Here we give the volume per atom and effective hole mass for 10 crystals that contain hafnium. These are calculated values, obtained with PBEsol in GPAW 26.7.0.

```
crystal,structure,volume per atom (Å³),hole mass (mₑ)
HfTiO4,I4_1md,11.465,2.2
HfTiSi2C4,P3m1,12.308,2.0
HfSiO4,P321,20.446,1.5
Sr3HfTi2O9,P-3m1,12.515,1.2
HfSiC2,Cm,13.057,1.1
Hf2GeO6,P-3m1,10.191,1.0
CaHfSnPbO6,Pmm2,13.700,0.7
Zr2HfO6,P-3m1,10.741,0.7
Cs2HfI3Cl3,R3m,38.287,0.7
HfSiGe4N8,C2/m,10.354,0.4
```

Across the table, the effective hole mass does not follow the volume per atom in any obvious way. The largest volume per atom in the table, 38.287 Å³, is found for Cs2HfI3Cl3. At the other end, Hf2GeO6 has the smallest volume per atom, 10.191 Å³.